Collected below are the band gap and mean nearest-neighbour distance of 7 single layers, obtained from PBE+D3(BJ) calculations carried out with VASP.

```
crystal   band gap (eV)  mean nearest-neighbour distance (Å)
LaGaTe3           0.000                                2.812
TaWTe4            0.000                                2.746
NbWSeS3           0.000                                2.441
W4Se3S5           1.804                                2.440
AlInS3            1.368                                2.397
ReMo3S8           0.000                                2.389
La2C2IBr          0.000                                2.322
```

The mean nearest-neighbour distance gives little indication of the band gap here. No crystal in the table exceeds LaGaTe3 in mean nearest-neighbour distance (2.812 Å), and none falls below La2C2IBr (2.322 Å). Between NbWSeS3 and W4Se3S5, the mean nearest-neighbour distance hardly differs (2.441 Å compared with 2.440 Å), while the band gap differs markedly (0.000 eV compared with 1.804 eV).